To get a feel for how such data can be read, we start from a table of 12 crystals of space group P4/mmm. Their elastic constant C13, electronic permittivity and Young's modulus were calculated with PBE in VASP.

| crystal | C13 (GPa) | electronic relative permittivity | Young's modulus (GPa) |
|---|---|---|---|
| KLaZr2O6 | 94 | 4.7 | 212 |
| NaLiCl2 | 15 | 2.7 | 42 |
| SrLi4S2Br2 | 15 | 3.4 | 35 |
| Yb2SO | 27 | 4.8 | 139 |
| Na2BrCl | 1 | 2.6 | 32 |
| BaSrHf2O6 | 78 | 4.5 | 248 |
| YHF2 | 6 | 2.3 | 65 |
| CsRbCl2 | 6 | 2.7 | 20 |
| CsAgF2 | 18 | 3.0 | 29 |
| Rb2IBr | 4 | 3.0 | 15 |
| HfAl2GeO6 | 118 | 6.9 | 295 |
| LaGa2BiO6 | 115 | 6.6 | 235 |

If we sort the table by Young's modulus, HfAl2GeO6 comes out on top with 295 GPa, and Rb2IBr sits at the bottom with 15 GPa. There is a clear trend between the elastic constant C13 and the Young's modulus. On the whole, the crystals with a higher elastic constant C13 also show a higher Young's modulus. An exception can be found in CsAgF2 and YHF2. With 18 GPa, CsAgF2 has a higher elastic constant C13 than YHF2 with 6 GPa, yet its Young's modulus (29 GPa) is lower than the Young's modulus of YHF2 (65 GPa). Averaged over the 5 crystals that contain oxygen, the Young's modulus is 226 GPa. For all the other crystals, the average is 34 GPa.